**Table of lattice parameter a, Young's modulus and Poisson's ratio: crystals of space group Pmn2_1 that contain silicon**

The table lists the lattice parameter a, Young's modulus and Poisson's ratio of 11 crystals of space group Pmn2_1 that contain silicon, calculated with MACE-MPA-0 in MACE 0.3.16.

<table>
<tr><th>crystal</th><th>a (Å)</th><th>Young's modulus (GPa)</th><th>Poisson's ratio</th></tr>
<tr><td>TiPtSi2</td><td>3.99</td><td>69</td><td>0.4201</td></tr>
<tr><td>NbIr2MoSi2</td><td>3.84</td><td>269</td><td>0.3306</td></tr>
<tr><td>TaIr2MoSi2</td><td>3.82</td><td>247</td><td>0.3531</td></tr>
<tr><td>Ti2PdPtSi2</td><td>3.81</td><td>216</td><td>0.2973</td></tr>
<tr><td>NbCo2MoSi2</td><td>3.63</td><td>301</td><td>0.2952</td></tr>
<tr><td>PtIrSi2</td><td>3.58</td><td>234</td><td>0.3169</td></tr>
<tr><td>CoPtSi2</td><td>3.49</td><td>224</td><td>0.3051</td></tr>
<tr><td>PdIrSi2</td><td>3.49</td><td>201</td><td>0.3104</td></tr>
<tr><td>NiIrSi2</td><td>3.41</td><td>226</td><td>0.3031</td></tr>
<tr><td>WSiC2</td><td>3.07</td><td>230</td><td>0.2893</td></tr>
<tr><td>Ru2SiGe</td><td>3.02</td><td>273</td><td>0.2678</td></tr>
</table>

The Poisson's ratio is highest for TiPtSi2, at 0.4201, and lowest for Ru2SiGe, at 0.2678. In most pairs of crystals, the one with the higher Poisson's ratio also has the larger lattice parameter a. The trend fails for PdIrSi2 against Ti2PdPtSi2. With the higher Poisson's ratio (0.3104 against 0.2973), PdIrSi2 has the smaller lattice parameter a (3.49 Å against 3.81 Å). CoPtSi2 and NbCo2MoSi2 form one more exception, as CoPtSi2 has the higher Poisson's ratio of the two (0.3051 and 0.2952) but a smaller lattice parameter a (3.49 Å and 3.63 Å).